**Calculated c-axis product of resistivity and mean free path and minimum optical phonon frequency of crystals of space group P6/mmm**

Below are 12 crystals of space group P6/mmm with their c-axis product of resistivity and mean free path and minimum optical phonon frequency, each calculated with PBEsol using VASP 6.6.1.

| crystal | c-axis product of resistivity and mean free path (×10⁻¹⁶ Ω m²) | min. optical phonon at Γ (cm⁻¹) |
|---|---|---|
| HfB2 | 22.9 | 452.0 |
| NbAl2 | 9.9 | 106.5 |
| TaCu2 | 7.4 | 103.0 |
| In2Ni3Sn | 7.2 | 84.8 |
| TiCu2 | 6.2 | 84.6 |
| LaZn5 | 12.6 | 83.2 |
| NbGa2 | 8.9 | 82.2 |
| SrAg5 | 8.0 | 50.4 |
| SrGa2Pt3 | 7.2 | 49.4 |
| In2Ni3Ag | 7.1 | 17.6 |
| LiCu2 | 6.9 | -87.0 |
| NbC2 | 4.0 | -631.6 |

The table shows a tendency for the minimum optical phonon frequency to be higher when the c-axis product of resistivity and mean free path is larger. Compared with TiCu2, SrGa2Pt3 has a larger c-axis product of resistivity and mean free path (7.2 ×10⁻¹⁶ Ω m² against 6.2 ×10⁻¹⁶ Ω m²) and still a minimum optical phonon frequency that is lower (49.4 cm⁻¹ against 84.6 cm⁻¹). Of all entries, HfB2 has the highest minimum optical phonon frequency (452.0 cm⁻¹) and NbC2 the lowest minimum optical phonon frequency (-631.6 cm⁻¹).

In the phonon table, a minus sign denotes an imaginary frequency. The presence of one means that the structure does not remain stable in this form.